# Calculated ionisation energy and mean nearest-neighbour distance for films with (11-20) faces

All values in the table come from PBEsol calculations in Quantum ESPRESSO 7.5, and they cover the ionisation energy and mean nearest-neighbour distance of 14 films with (11-20) faces.

```
crystal            crystal structure    film  ionisation energy (eV)  mean nearest-neighbour distance (Å)
K4ZnAs2(11-20)                  R-3m  14.2 Å                     2.9                                2.840
Si2GeC(11-20)                   P3m1   6.8 Å                     4.5                                1.990
VAlC2(11-20)                  P6_3mc   4.9 Å                     4.6                                1.872
CdPb4Te4S(11-20)                 R3m   8.8 Å                     4.8                                2.879
Ga5Sb2As2P(11-20)                R3m   6.2 Å                     4.9                                2.458
AlGaAsN(11-20)                  P3m1   5.3 Å                     5.0                                2.017
AlBN2(11-20)                    P3m1  10.0 Å                     5.1                                1.598
Hg5Te3Se2(11-20)                 R3m   4.5 Å                     5.1                                2.655
In2PN(11-20)                     R3m   7.6 Å                     5.2                                2.217
AlIn3N4(11-20)                  P3m1   5.1 Å                     5.2                                1.994
GaIn3P4(11-20)                   R3m  10.2 Å                     5.2                                2.456
GaInAsP(11-20)                  P3m1   8.1 Å                     5.2                                2.422
Cd2SeS(11-20)                   P3m1  10.5 Å                     5.9                                2.519
AlInO3(11-20)                    R3c   5.2 Å                     6.5                                1.910
```

For these crystals, the mean nearest-neighbour distance does not follow the ionisation energy in any obvious way. Taking the 4 crystals that contain arsenic, the mean ionisation energy is 4.5 eV, against 5.2 eV for the rest. With 5.1 eV for Hg5Te3Se2(11-20) and 5.2 eV for AlIn3N4(11-20), the ionisation energy is close, but the mean nearest-neighbour distance comes out at 2.655 Å and 1.994 Å respectively.